The table lists maximum atomic spin moment and maximum gap near the Fermi level for 9 point defects in crystals that contain nitrogen. All values were calculated with r2SCAN+rVV10 in VASP.

\begin{tabular}{lrrrr}
\hline
crystal & crystal structure & defect & max. spin moment of an atom (μB) & max. gap near the Fermi level (eV) \\
\hline
ZnSiN2 & Pna2\_1 & 25\% Ga & 0.15 & 3.28 \\
HgCN2 & P2\_1/c & Au-doped, cell of 32 atoms & 0.18 & 2.01 \\
BN & P-6m2 & 12.5\% C & 0.30 & 2.90 \\
Ba2H3NO6 & P-62m & Y-doped, cell of 24 atoms & 0.32 & 3.08 \\
NaLiSi2Ge2N6 & Cm & 16.7\% C & 0.39 & 2.38 \\
PdN2O6 & P2\_1/c & Si-doped, cell of 36 atoms & 0.50 & 0.75 \\
Al2GaBN4 & Pm & Ga vacancy, cell of 31 atoms & 0.56 & 1.71 \\
ReNCl4 & I4 & O-doped, cell of 24 atoms & 0.73 & 0.73 \\
MnC2S2N2 & P-1 & N-on-C antisite, cell of 28 atoms & 4.41 & 1.08 \\
\hline
\end{tabular}

No crystal in the table exceeds the N-on-C antisite in MnC2S2N2 in maximum atomic spin moment, at 4.41 μB. None falls below ZnSiN2 with 25% Ga, at 0.15 μB. Sort the rows by maximum atomic spin moment, and the maximum gap near the Fermi level mostly falls. Compare Y-doped Ba2H3NO6 with Au-doped HgCN2. The maximum atomic spin moment is 0.32 μB for Y-doped Ba2H3NO6 and 0.18 μB for Au-doped HgCN2. The maximum gap near the Fermi level is 3.08 eV and 2.01 eV. So Y-doped Ba2H3NO6 has the larger maximum atomic spin moment and yet the larger maximum gap near the Fermi level.